### Maximum zone-centre phonon frequency without LO shift and product of resistivity and mean free path computed for crystals that contain gallium

The table below lists the maximum zone-centre phonon frequency without LO shift and product of resistivity and mean free path of 19 crystals that contain gallium, all calculated with PBEsol in VASP.

| crystal | structure | max. phonon at Γ, no LO shift (cm⁻¹) | resistivity × mean free path (×10⁻¹⁶ Ω m²) |
|---|---|---|---|
| SrAl2Ga2 | P-3m1 | 260 | 14.1 |
| GaInAsN | Pmm2 | 443 | 26.3 |
| SrGa3Pt | I4mm | 207 | 12.3 |
| Ga3Ni2 | P-3m1 | 273 | 12.6 |
| GaFe3N | Pm-3m | 600 | 9.4 |
| Li2GaRh | F-43m | 444 | 9.5 |
| LiGa2Pt | Heusler | 350 | 11.0 |
| ZrGa3 | I4/mmm | 251 | 15.3 |
| Ga2PtRh | P4/mmm | 225 | 9.8 |
| GaW3C | Pm-3m | 763 | 10.6 |
| Ta3GaRu2 | P4/mmm | 216 | 12.1 |
| GaCd3N | Pm-3m | 375 | 10.7 |
| NbGa2 | P6/mmm | 217 | 12.0 |
| GaFe3 | Cu3Au type | 300 | 17.4 |
| GaNi | CsCl type | 214 | 7.0 |
| SrGa2Pt3 | P6/mmm | 243 | 15.5 |
| SrGa2Ir3 | P6/mmm | 275 | 11.1 |
| LaGa2 | I4_1/amd | 241 | 15.6 |
| VGa2 | P6/mmm | 233 | 13.0 |

No consistent trend links the maximum zone-centre phonon frequency without LO shift to the product of resistivity and mean free path in these data. At one end of the range sits GaInAsN, whose product of resistivity and mean free path is 26.3 ×10⁻¹⁶ Ω m², and at the other end sits GaNi, with 7.0 ×10⁻¹⁶ Ω m².